## Computed density and mean nearest-neighbour distance for crystals of two elements

Using PET-MAD-S 1.6+D3(BJ) in UPET, we calculated the density and mean nearest-neighbour distance of 10 crystals of two elements, and the results are listed below.

```
crystal     structure  density (g/cm³)  mean nearest-neighbour distance (Å)
Li3P         P6_3/mmc             1.52                               2.4392
K2Te     antifluorite             2.59                               3.4978
As2S3          P2_1/c             3.45                               2.2680
MgTe              R3m             3.81                               2.7805
TiO2             Pbca             4.16                               1.8733
SiSn         wurtzite             4.51                               2.5978
AsI3              R-3             5.00                               2.6790
FeS2             Pnnm             5.01                               2.1940
GaTe              R3m             5.42                               2.5457
RuSb2            Pnnm             9.00                               2.6366
```

The table spans mean nearest-neighbour distance values from 1.8733 Å for TiO2 up to 3.4978 Å for K2Te. Knowing the mean nearest-neighbour distance of a crystal in this set tells you little about its density. Despite nearly matching mean nearest-neighbour distance (2.5978 Å for SiSn, 2.6366 Å for RuSb2), the two differ clearly in density, with 4.51 g/cm³ and 9.00 g/cm³.